Calculated elastic constant C12 and lattice parameter c of crystals of space group I-42m

This table covers 16 crystals of space group I-42m. For each of them it gives the elastic constant C12 and lattice parameter c. The values come from r2SCAN calculations run in the unnamed code.

| crystal | C12 (GPa) | c (Å) |
|---|---|---|
| In2HgTe4 | 25.3 | 12.833 |
| Ag2HgSiTe4 | 37.5 | 12.650 |
| Ga2HgTe4 | 35.5 | 12.638 |
| Li2HgSiTe4 | 27.5 | 12.621 |
| Au2HgSiTe4 | 44.3 | 12.272 |
| Ca2GaAgSe4 | 39.2 | 12.151 |
| Al4GeSb2Se | 43.2 | 11.957 |
| Ga4GeSb2Se | 39.9 | 11.909 |
| AlNi2AgTe4 | 53.4 | 11.750 |
| Li2HgSiSe4 | 36.8 | 11.530 |
| GaCd2CuS4 | 58.6 | 11.297 |
| ZnGa2SiAs4 | 50.7 | 11.127 |
| Cu2HgSiSe4 | 56.8 | 10.880 |
| Cu2ZnSnS4 | 66.3 | 10.853 |
| TaCu3S4 | 73.7 | 10.557 |
| Zr2GeSnO8 | 168.0 | 10.448 |

Where the elastic constant C12 is higher, the lattice parameter c is mostly smaller. Au2HgSiTe4 does not fit this pattern when set beside Li2HgSiSe4. Its elastic constant C12 is higher, 44.3 GPa against 36.8 GPa. Its lattice parameter c is larger, 12.272 Å against 11.530 Å. Sorted by elastic constant C12, the table starts with In2HgTe4 at 25.3 GPa. It ends with Zr2GeSnO8 at 168.0 GPa.